The table lists the formation energy and lattice parameter a of 9 crystals of space group I422 that contain fluorine, calculated with PBE+U in VASP 6.6.1. The mean atomic mass is included for reference. It is derived from the formula rather than from the calculations.

```
crystal    formation energy (eV/atom)  a (Å)  mean atomic mass (u)
KTbCo2F8                       -3.137   5.79                 38.99
KLuMn2F8                       -3.455   5.71                 39.66
NaGdCu2F8                      -2.908   5.52                 38.28
SrMn2F8                        -3.144   5.49                 31.77
LiLaNi2F8                      -3.078   5.40                 34.60
LiHoMn2F8                      -3.461   5.27                 36.14
LiYCo2F8                       -3.138   5.25                 30.47
CaFe2F8                        -2.919   5.22                 27.61
MgFe2F8                        -2.757   5.07                 26.18
```

A higher mean atomic mass is, for most entries, accompanied by a larger lattice parameter a. LiHoMn2F8 and SrMn2F8 run counter to this tendency. With 36.14 u, LiHoMn2F8 has a higher mean atomic mass than SrMn2F8 with 31.77 u, but a smaller lattice parameter a: 5.27 Å compared with 5.49 Å. The lattice parameter a ranges from 5.07 Å for MgFe2F8 to 5.79 Å for KTbCo2F8.